We calculated the band gaps for 8 crystals of two elements with PBE+D3(BJ) in the unnamed code. The results are given in the table. Unlike the other columns, the mean atomic mass was not calculated but taken from the chemical formula.

```
crystal               band gap (eV)  mean atomic mass (u)
SnTe (P4/mmm)                  0.00                   123
As2Se (I4_1/amd)               0.00                    76
AlNi3 (Fm-3m)                  0.00                    51
Mg2Si (antifluorite)           0.17                    26
SnS (GeS type)                 0.70                    75
CdS (P3m1)                     0.90                    72
MgF2 (Pa-3)                    6.88                    21
MgF2 (rutile)                  6.98                    21
```

As a rule, though not without exceptions, the crystals with the higher mean atomic mass were those with the smaller band gap. This did not hold for SnS and AlNi3. Although the mean atomic mass was higher for SnS (75 u) than for AlNi3 (51 u), the band gap of SnS (0.70 eV) was larger than that of AlNi3 (0.00 eV). Averaged over the 3 crystals that contain magnesium, the band gap was 4.68 eV. The remaining crystals averaged 0.32 eV.